We calculate the maximum zone-centre phonon frequency without LO shift and volume per atom of 8 crystals with the cubic perovskite structure with PBEsol, using GPAW, and collect the results in the table below.

```
crystal	max. phonon at Γ, no LO shift (cm⁻¹)	volume per atom (Å³)
BaMoO3	541.3	12.939
KCaF3	429.0	17.180
SrCuH3	1035.0	10.222
KMgH3	1221.2	12.507
LiPbH3	1110.1	10.462
RbBiO3	506.3	15.331
PbGeO3	585.5	11.359
KVF3	468.8	13.958
```

Crystals with a larger volume per atom mostly have a lower maximum zone-centre phonon frequency without LO shift. The tendency does not hold for KMgH3 and SrCuH3. With 12.507 Å³ against 10.222 Å³, KMgH3 has the larger volume per atom, yet its maximum zone-centre phonon frequency without LO shift (1221.2 cm⁻¹) is higher than that of SrCuH3 (1035.0 cm⁻¹). The 3 crystals that contain hydrogen have a mean volume per atom of 11.064 Å³, the others one of 14.153 Å³. Of all crystals in the table, KCaF3 has the largest volume per atom (17.180 Å³) and SrCuH3 the smallest (10.222 Å³).